How crystals of space group P4/mmm that contain nitrogen differ in lattice parameter a and formation energy

Here are 12 crystals of space group P4/mmm that contain nitrogen, with their lattice parameter a and formation energy as calculated with PBEsol using CP2K 2026.2.

\begin{tabular}{lrr}
\hline
crystal & a (Å) & formation energy (eV/atom) \\
\hline
TaPbNO2 & 4.003 & -1.74 \\
CaTaNO2 & 3.941 & -2.49 \\
GaBiN2 & 3.422 & 0.63 \\
YInN2 & 3.388 & -0.86 \\
LuInN2 & 3.323 & -0.91 \\
LuGaN2 & 3.210 & -0.94 \\
GaInN2 & 3.185 & 0.10 \\
InAlN2 & 3.139 & -0.35 \\
ZrHfTi2N4 & 3.115 & -1.97 \\
ScGaN2 & 3.091 & -1.09 \\
ScAlN2 & 3.042 & -1.63 \\
Ti2CN & 3.004 & -1.49 \\
\hline
\end{tabular}

Set side by side, the formation energies and lattice parameters a in the table do not follow each other in any obvious way. TaPbNO2 tops the list for lattice parameter a with 4.003 Å, while Ti2CN comes last with 3.004 Å.